### A look at density and maximum atomic spin moment in crystals of space group P-1

For 8 crystals of space group P-1, the density and maximum atomic spin moment shown below come from calculations with r2SCAN, run in the unnamed plane-wave code.

<table>
<tr><th>crystal</th><th>density (g/cm³)</th><th>max. spin moment of an atom (μB)</th></tr>
<tr><td>MgMnW2O8</td><td>7.12</td><td>4.26</td></tr>
<tr><td>Ta2NbVSe8</td><td>7.09</td><td>2.07</td></tr>
<tr><td>TaNbV2Se8</td><td>6.49</td><td>1.86</td></tr>
<tr><td>Ba2LaRuO6</td><td>6.46</td><td>1.82</td></tr>
<tr><td>Na4CuPdF8</td><td>3.92</td><td>0.76</td></tr>
<tr><td>Li2CuW2O8</td><td>6.85</td><td>0.69</td></tr>
<tr><td>Zn2CuAs2O8</td><td>5.03</td><td>0.69</td></tr>
<tr><td>Nb2Cu3O8</td><td>5.59</td><td>0.68</td></tr>
</table>

- MgMnW2O8 tops the list for density with 7.12 g/cm³, while Na4CuPdF8 comes last with 3.92 g/cm³.
- Where the maximum atomic spin moment is larger, the density is mostly higher too.
- Not every pair fits. With a maximum atomic spin moment of 1.82 μB, Ba2LaRuO6 is ahead of Li2CuW2O8 at 0.69 μB, but its density of 6.46 g/cm³ is lower than the 6.85 g/cm³ of Li2CuW2O8.